Calculated band gaps of crystals that contain chlorine

The table lists 11 crystals that contain chlorine with their band gaps, calculated with LDA in the unnamed code. Values of mean atomic mass follow directly from the chemical formula.

```
crystal	mean atomic mass (u)	band gap (eV)
NbCl5 (C2/m)	45.0	2.10
AlOCl (Pmmn)	26.1	5.77
NaCl (zinc blende)	29.2	4.70
CsPbCl3 (R-3m)	89.3	0.35
KCl (zinc blende)	37.3	4.63
PdCl2 (P2_1/c)	59.1	0.44
Rb2TiCl6 (Fm-3m)	47.9	2.06
RbCl (P4/mmm)	60.5	1.38
HfCl4 (P2/c)	64.1	3.66
PdCl2 (Pnnm)	59.1	0.54
AlCl3 (C2/m)	33.3	4.91
```

The band gap ranges from 0.35 eV for CsPbCl3 to 5.77 eV for AlOCl. The mean atomic mass and the band gap tend to move in opposite directions. An exception is HfCl4: its mean atomic mass is higher than that of PdCl2 (P2_1/c) (64.1 u against 59.1 u), yet its band gap is larger (3.66 eV against 0.44 eV).

Measured band gaps are usually larger than those calculated with LDA.